In this exercise we look at 12 crystals that contain barium. Their volume per atom and elastic constant C13 were calculated with SevenNet-0, using SevenNet, and are listed in the table.

```
crystal     structure  volume per atom (Å³)  C13 (GPa)
Ba3N         P6_3/mcm                47.422          0
BaPbI2F2         R-3m                33.583         13
Ba2TiNbTe6      P-3m1                32.233         24
BaPbSeS           R3m                31.981         32
Ba2TiNbS6       P-3m1                23.719         22
BaMnIrAs2       I-4m2                21.882         38
BaCo2AsP         I4mm                19.074         62
BaZnNF         P4/nmm                16.785         43
Ba2HfPbO6      P4/mmm                15.632         63
BaSr2Hf3O9      P-3m1                14.415        109
BaNaTa2O6      P4/mmm                13.423         96
BaLaNi2O6      P4/mmm                12.182         87
```

At the top of the range of elastic constant C13 is BaSr2Hf3O9 with 109 GPa. At the bottom is Ba3N with 0 GPa. In most cases, a crystal with a higher elastic constant C13 has a smaller volume per atom. Compare BaSr2Hf3O9 with BaLaNi2O6. The elastic constant C13 of BaSr2Hf3O9 is higher (109 GPa against 87 GPa), while its volume per atom is larger (14.415 Å³ against 12.182 Å³). The 4 crystals that contain oxygen have a mean elastic constant C13 of 89 GPa. For the others, the mean is 29 GPa.